The table below lists the calculated elastic constant C13 and formation energy of 12 crystals of three elements, obtained with MACE-MPA-0 in MACE 0.3.16.

```
crystal             C13 (GPa)  formation energy (eV/atom)
Ti2InGe (P6_3/mmc)         94                      −0.201
CaAg4Sb2 (R-3m)            27                      −0.277
LaRu3As2 (P6/mmm)         109                      −0.484
ZnPbSe2 (R-3m)             44                      −0.457
Ni3Au3Sn2 (P-6m2)         110                       0.011
La2Al8Ni (P4/mmm)          36                      −0.363
TiGaP (P-62m)              90                      −0.548
ZrTiC2 (P4/mmm)           106                      −0.772
CdSnO3 (R3m)               97                      −1.359
VCo2Si6 (P-3m1)            91                      −0.330
Zn3Te2Se (P-3m1)           38                      −0.271
TaW3Si8 (I4/mmm)          151                      −0.373
```

At the top of the range stands Ni3Au3Sn2, with a formation energy of 0.011 eV/atom. At the bottom stands CdSnO3, with −1.359 eV/atom. No clear connection between elastic constant C13 and formation energy can be read from these values.